### Crystals that contain zirconium: formation energy and volume per atom

The entries in the table are the formation energy and volume per atom of 12 crystals that contain zirconium, computed with PBE in the unnamed code.

```
crystal,formation energy (eV/atom),volume per atom (Å³)
La2Zr2O7 (Fd-3m),-3.495,14.545
ZrHfO4 (P4/mmm),-3.360,11.098
Zr2SiGeO8 (Imm2),-2.610,10.973
ZrHf3CN3 (R3m),-1.543,12.077
ZrTi3NbN5 (I4mm),-1.532,10.416
ZrWP2O2 (Cm),-1.287,18.928
ZrTaIr2Si2 (Pmn2_1),-0.956,15.531
Zr3VRu3Si2 (P-62m),-0.720,16.315
Zr5AuSn3 (P6_3/mcm),-0.599,22.014
Zr3Co2Ni2Si5 (Pmm2),-0.530,15.746
ZrIr6Si3Ge3 (P-6m2),-0.331,15.633
Zr3W3Bi2 (R32),0.284,20.141
```

The volume per atom ranges from 10.416 Å³ for ZrTi3NbN5 to 22.014 Å³ for Zr5AuSn3. The formation energy and the volume per atom go roughly hand in hand: a higher formation energy usually comes with a larger volume per atom. The trend does not hold for ZrTi3NbN5 and La2Zr2O7. With -1.532 eV/atom, ZrTi3NbN5 has the higher formation energy (against -3.495 eV/atom for La2Zr2O7), but its volume per atom is smaller: 10.416 Å³ against 14.545 Å³.